We calculated the gap between filled and empty levels and maximum shift of a host atom of 7 selenium interstitials with PBE, using the unnamed plane-wave code, and collect the results in the table below.

```
crystal,crystal structure,defect,gap between filled and empty levels (eV),max. shift of a host atom (Å)
Zr2Sn2SeS7,Cm,"Se interstitial, cell of 25 atoms",0.1,1.7
Cd2SeS,P3m1,"Se interstitial, cell of 37 atoms",0.4,1.3
Zn2TeSe,P3m1,"Se interstitial, cell of 37 atoms",0.6,1.2
Zn3Cd2SeS4,R3m,"Se interstitial, cell of 41 atoms",0.7,1.3
Ge2Se3S,C2,"Se interstitial, cell of 49 atoms",1.6,1.1
SrSe,rock salt,"Se interstitial, cell of 33 atoms",2.0,0.5
Li2Se,antifluorite,"Se interstitial, cell of 49 atoms",2.2,1.1
```

Values of the gap between filled and empty levels span the interval between 0.1 eV, found for the Se interstitial in Zr2Sn2SeS7, and 2.2 eV, found for the Se interstitial in Li2Se. In general, the maximum shift of a host atom decreases as the gap between filled and empty levels increases, so that a larger gap between filled and empty levels mostly goes with a smaller maximum shift of a host atom.

Comparing the Se interstitial in Zn3Cd2SeS4 and the Se interstitial in Zn2TeSe shows a deviation from this behaviour, since the Se interstitial in Zn3Cd2SeS4 combines a larger gap between filled and empty levels (0.7 eV against 0.6 eV) with a maximum shift of a host atom that is larger (1.3 Å against 1.2 Å). For the 4 crystals that contain sulfur, we obtain a mean gap between filled and empty levels of 0.7 eV, while the rest average 1.6 eV.